Computed surface energy and mean nearest-neighbour distance for films with (10-11) faces

The table lists surface energy and mean nearest-neighbour distance for 7 films with (10-11) faces. We compute all values with CHGNet 0.3.0 in the chgnet package.

| crystal | crystal structure | film | surface energy (J/m²) | mean nearest-neighbour distance (Å) |
|---|---|---|---|---|
| TiO2(10-11) | P6_222 | 3.9 Å | 0.6 | 1.8847 |
| Mg3Cd(10-11) | P6_3/mmc | 11.0 Å | 0.4 | 3.0656 |
| AlCo(10-11) | R-3m | 4.7 Å | 1.1 | 2.4230 |
| Ag(10-11) | P6_3/mmc | 6.6 Å | 0.5 | 2.8846 |
| B(10-11) | R-3m | 12.0 Å | 1.1 | 1.7135 |
| Zn(10-11) | hcp | 8.3 Å | 0.4 | 2.6644 |
| Ni(10-11) | hcp | 9.4 Å | 1.9 | 2.4529 |

The mean nearest-neighbour distance is largest for Mg3Cd(10-11) (3.0656 Å) and smallest for B(10-11) (1.7135 Å). The table shows the surface energy mostly running against the mean nearest-neighbour distance: larger mean nearest-neighbour distance, lower surface energy. Compare Ni(10-11) with TiO2(10-11): the mean nearest-neighbour distance of Ni(10-11) is larger (2.4529 Å against 1.8847 Å), and still its surface energy is higher, at 1.9 J/m² against 0.6 J/m².